We use VASP 6.6.1 with LDA to calculate the density of states near the Fermi level and mean nearest-neighbour distance of 10 crystals that contain tin. The table shows the results. The mean atomic mass does not come from the calculations. It follows directly from the chemical formula.

| crystal | structure | DOS within 0.2 eV of the Fermi level (states/eV per atom) | mean atomic mass (u) | mean nearest-neighbour distance (Å) |
|---|---|---|---|---|
| CaSnH4 | P-6m2 | 0.09 | 27.1 | 2.27 |
| Si2GeSn | Pmma | 0.12 | 61.9 | 2.44 |
| Ag5PdSn2 | Pmm2 | 0.28 | 110.4 | 2.82 |
| NiAg5Sn2 | Pmm2 | 0.33 | 104.4 | 2.77 |
| GeSn5C4 | R3m | 0.35 | 71.4 | 2.23 |
| CuRh2Sn | Heusler | 0.37 | 97.0 | 2.63 |
| TaSnPb2O6 | P4/mmm | 0.38 | 81.0 | 2.17 |
| Ni2CuSn | Heusler | 0.51 | 74.9 | 2.53 |
| ZnAg2SnO4 | P-3m1 | 0.54 | 58.0 | 2.05 |
| TiPd2Sn | Heusler | 0.63 | 94.9 | 2.74 |

The mean nearest-neighbour distance does not follow the density of states near the Fermi level in any clear way here. The highest density of states near the Fermi level we find is that of TiPd2Sn, 0.63 states/eV per atom, and the lowest density of states near the Fermi level is that of CaSnH4, 0.09 states/eV per atom.